Each row gives one of 10 oxygen vacancies in crystals that contain oxygen, with the maximum gap near the Fermi level, maximum shift of a host atom and outward shift of the neighbours calculated with PBEsol in Quantum ESPRESSO 7.5.

```
crystal    crystal structure                                               defect  max. gap near the Fermi level (eV)  max. shift of a host atom (Å)  mean outward shift of neighbours (Å)
Ta3NbO10                  Pm           O vacancy (site 7 of 10), cell of 27 atoms                                2.56                          1.124                                  1.12
HfTi3O8                 Cmmm            O vacancy (site 1 of 3), cell of 23 atoms                                2.52                          0.443                                  0.38
Ba2HfTiO6               Amm2           O vacancy (next to 1 Ti), cell of 29 atoms                                2.25                          0.334                                  0.33
La5YO9                  P3m1            O vacancy (site 2 of 9), cell of 44 atoms                                2.87                          0.117                                  0.10
Li2O            antifluorite                          O vacancy, cell of 23 atoms                                2.19                          0.067                                  0.07
Zr2HfTiO8                 Pm            O vacancy (site 6 of 8), cell of 23 atoms                                2.50                          0.123                                 −0.04
Mg3ZnO4                 R-3m  O vacancy (next to 3 Mg and 3 Zn), cell of 31 atoms                                2.04                          0.129                                 −0.04
SnO2                P4_2/mnm                          O vacancy, cell of 23 atoms                                1.05                          0.078                                 −0.06
MgZn2O3                   R3            O vacancy (site 3 of 4), cell of 23 atoms                                1.61                          0.278                                 −0.21
CuAuO                   Cmme                          O vacancy, cell of 23 atoms                                0.59                          0.424                                 −0.35
```

Of the crystals listed, the O vacancy in La5YO9 has the largest maximum gap near the Fermi level, at 2.87 eV, and the O vacancy in CuAuO the smallest, at 0.59 eV. Crystals with a larger maximum gap near the Fermi level tend to have a larger outward shift of the neighbours, though not in every case. The O vacancy in La5YO9 has a larger maximum gap near the Fermi level than the O vacancy in HfTi3O8 (2.87 eV against 2.52 eV). Its outward shift of the neighbours, at 0.10 Å, is nevertheless smaller than the 0.38 Å of the O vacancy in HfTi3O8.